# Minimum direct gap and mean nearest-neighbour distance calculated for crystals of three elements

The following table contains calculated values of minimum direct gap and mean nearest-neighbour distance for 15 crystals of three elements. The calculations were carried out in SIESTA 5.4.2 with WC. Unlike the other values, the mean atomic mass is not a calculated result. It is taken from the formula.

```
crystal	structure	mean atomic mass (u)	minimum direct gap (eV)	mean nearest-neighbour distance (Å)
YTlTe2	R-3m	137.1	1.167	3.153
GaAlSb2	P3m1	85.1	0.152	2.669
Ba2ZrO4	I4/mmm	61.4	3.109	2.247
Ga2AsP	P3m1	61.3	0.862	2.398
RhAgO2	R-3m	60.7	0.612	2.054
ScBiO3	R3c	60.4	2.966	2.122
La5ScO9	R3	58.9	3.860	2.271
Zn3SeS2	P6_3mc	56.5	1.697	2.354
HfSiO4	P-3m1	45.1	4.433	1.745
NaNbS2	P6_3/mmc	45.0	1.393	2.575
ZrSiO4	P-3m1	30.6	4.262	1.753
ZnSiN2	Pna2_1	30.4	3.805	1.819
LiBeAs	P4/nmm	30.3	1.426	2.427
ZnSiO3	R-3	28.3	4.272	1.824
Na2LiF3	P-3m1	18.3	6.658	2.207
```

A larger minimum direct gap mostly goes with a smaller mean nearest-neighbour distance in this table, but not in every case. Not all crystals follow the trend, as Zn3SeS2 and RhAgO2 show. The minimum direct gap is larger for Zn3SeS2 (1.697 eV versus 0.612 eV), but the mean nearest-neighbour distance of Zn3SeS2, 2.354 Å, is larger than that of RhAgO2, 2.054 Å.